**Table of shear modulus and elastic constant C13 for crystals that contain arsenic**

We calculated the shear modulus and elastic constant C13 of 16 crystals that contain arsenic. The method was PBEsol. The program was the unnamed code. The results are collected in the table below.

| crystal | shear modulus (GPa) | C13 (GPa) |
|---|---|---|
| In5SbAs3P (R3m) | 25 | 31.64 |
| In4SbAsP2 (I-42m) | 27 | 44.53 |
| Al2InBiAs2 (P3m1) | 19 | 35.13 |
| Ga2InAs3 (I-4m2) | 35 | 46.97 |
| BaBiAsO6 (P312) | 38 | 49.25 |
| AlIn2Sb2As (P3m1) | 23 | 29.12 |
| ZrHfAsC (P3m1) | 48 | 141.20 |
| Al5GaAs3N3 (P3m1) | 45 | 72.23 |
| AlB4As2P3 (R3m) | 90 | 63.59 |
| K2ZnCdAs2 (P-6m2) | 19 | 8.89 |
| InAs (wurtzite) | 25 | 30.87 |
| In2AsP (I-42d) | 29 | 48.18 |
| ZnCdSi2As4 (I-4) | 38 | 55.00 |
| AlInAsP (P3m1) | 34 | 37.20 |
| GaIn5As6 (P31m) | 27 | 30.99 |
| K2ZnHgAs2 (P-6m2) | 19 | 9.15 |

Let us compare averages. The 9 crystals that contain indium have a mean shear modulus of 27 GPa. The rest have a mean shear modulus of 42 GPa. A pattern appears when we sort by shear modulus. As the shear modulus becomes higher, the elastic constant C13 mostly becomes higher. Some crystals may break the pattern. Not every crystal follows this trend. Compare InAs with Al2InBiAs2. InAs has the higher shear modulus of the two, 25 GPa against 19 GPa. Yet its elastic constant C13 is lower, 30.87 GPa against 35.13 GPa.